Each row of the table is one of 13 crystals that contain selenium. The columns give the effective electron mass, effective hole mass and band gap. All entries were obtained with LDA in GPAW. The crystal structures had been relaxed with PBE+D3(BJ) before these calculations.

```
crystal	structure	electron mass (mₑ)	hole mass (mₑ)	band gap (eV)
Ga3InSe3S	P3m1	0.095	0.2	0.5
Ga6In2Se5S3	P3m1	0.108	0.2	0.6
Bi4Sb4Te6SeS5	Pm	0.218	0.2	0.3
Ga3SeS2	C2/m	0.143	0.3	1.0
Hf3SeS5	P3m1	0.514	0.3	0.3
Ga2In4Se3S3	Cm	0.225	0.3	1.0
Sn3Se5S	R3	0.266	0.5	0.3
As2SeSI2	Pmn2_1	0.222	0.6	1.0
W4SeS7	P3m1	0.524	0.8	0.7
Mo4TeSeS6	Pm	0.708	0.9	0.4
Mo2TeSe3	P-3m1	0.657	1.0	0.4
Sb4Se3S3	Pmn2_1	0.485	1.3	0.9
Bi4Se3SCl4	Pm	0.324	3.0	1.5
```

- Mo4TeSeS6 has the largest effective electron mass of the table, 0.708 mₑ. Ga3InSe3S has the smallest, 0.095 mₑ.
- The table shows a tendency. A larger effective hole mass usually comes with a larger effective electron mass.
- As2SeSI2 does not fit this pattern when set beside Hf3SeS5. Its effective hole mass is larger, 0.6 mₑ against 0.3 mₑ. Its effective electron mass is smaller, 0.222 mₑ against 0.514 mₑ.
- The mean effective electron mass is 0.143 mₑ for the 4 crystals that contain gallium. For the rest it is 0.435 mₑ.